The mean nearest-neighbour distance and formation energy shown here were obtained from PBEsol calculations in the unnamed plane-wave code for 7 crystals of four elements. The mean atomic mass in the table was not a result of the calculations but followed directly from the formula of each crystal.

```
crystal     structure  mean nearest-neighbour distance (Å)  mean atomic mass (u)  formation energy (eV/atom)
NaLi2Rh3O6       C2/m                                 2.08                    37                       −1.23
HfZn3AlGa2         P1                                 2.74                    77                       −0.18
YInAsN           P3m1                                 2.31                    73                       −0.74
Zr2SiGeO8        Imm2                                 1.86                    34                       −2.72
Sn5PbSe2S4       Amm2                                 2.86                    91                       −0.46
SrCaZr2O6       I-42m                                 2.17                    41                       −3.34
LaFePO         P4/nmm                                 2.26                    60                       −2.03
```

Sorted by mean atomic mass, the table was also sorted by mean nearest-neighbour distance, with no crystal out of place. The mean nearest-neighbour distance ranged from 1.86 Å for Zr2SiGeO8 to 2.86 Å for Sn5PbSe2S4.

Calculations like these said nothing about whether the crystals can all be made. Some of them have never been more than paper structures.